The table below lists the maximum atomic spin moment and density of states near the Fermi level of 6 point defects in crystals that contain antimony. All values were calculated with PBEsol in VASP.

\begin{tabular}{lrrrr}
\hline
crystal & crystal structure & defect & max. spin moment of an atom (μB) & DOS within 0.4 eV of the Fermi level (states/eV per atom) \\
\hline
Co3Ni3Sb2 & P4mm & 16.7\% Cu & 0.642 & 0.85 \\
FeNi6Sb & P4/mmm & Sb-on-Fe antisite, cell of 32 atoms & 2.971 & 0.80 \\
Co2Sb & P4/nmm & O interstitial, cell of 25 atoms & 0.917 & 1.29 \\
Fe4SbAs & P4mm & Sb-on-As antisite, cell of 24 atoms & 2.346 & 1.01 \\
MnNiSb & half-Heusler & 12.5\% Cu & 3.712 & 0.31 \\
FeSb2 & I4/mcm & Fe-on-Sb antisite, cell of 24 atoms & 2.888 & 0.84 \\
\hline
\end{tabular}

The density of states near the Fermi level and the maximum atomic spin moment tended to move in opposite directions: where the density of states near the Fermi level was higher, the maximum atomic spin moment was usually smaller. An exception to this tendency was the O interstitial in Co2Sb: its density of states near the Fermi level was higher than that of Co3Ni3Sb2 with 16.7% Cu (1.29 states/eV per atom against 0.85 states/eV per atom), yet its maximum atomic spin moment was larger (0.917 μB against 0.642 μB). Among these crystals, MnNiSb with 12.5% Cu had the lowest density of states near the Fermi level (0.31 states/eV per atom) and the O interstitial in Co2Sb the highest (1.29 states/eV per atom).